# How crystals that contain antimony compare in minimum direct gaps

Using GPAW 26.7.0 and GLLB-SC, we calculated the minimum direct gaps for 10 crystals that contain antimony, and the table shows the results. The crystal structures were relaxed beforehand with rVV10, a different method from the one used for these values. The average atomic mass comes from the chemical formula rather than from the calculations.

| crystal | minimum direct gap (eV) | mean atomic mass (u) |
|---|---|---|
| GeSb4Te7 (P-3m1) | 0.39 | 121.1 |
| GeBi2Sb2Se7 (P3m1) | 0.52 | 107.2 |
| GeBiSbTe4 (R3m) | 0.62 | 130.5 |
| Ge2Sb2Te5 (P-3m1) | 0.71 | 114.1 |
| GeBi3SbTe7 (P3m1) | 0.73 | 142.9 |
| ScGe2SbTe5 (P3m1) | 0.79 | 105.6 |
| In3GeSbSe7 (P3m1) | 0.89 | 91.0 |
| SnBiSbS4 (R3m) | 1.11 | 82.5 |
| BSbN2 (C2/m) | 1.19 | 40.1 |
| ScGe2SbS5 (P3m1) | 1.44 | 52.5 |

Look down the table and a trend appears: crystals whose mean atomic mass is higher usually have a minimum direct gap that is smaller. The trend does not hold for GeBi3SbTe7 and GeBi2Sb2Se7. With 142.9 u against 107.2 u, GeBi3SbTe7 is the one whose mean atomic mass is higher, but its minimum direct gap is larger (0.73 eV against 0.52 eV). On average, the minimum direct gap is 0.65 eV for the 5 crystals that contain tellurium and 1.03 eV for the others.

Calculations like these cannot tell us whether all of these crystals can actually be made, and some of them exist only on paper.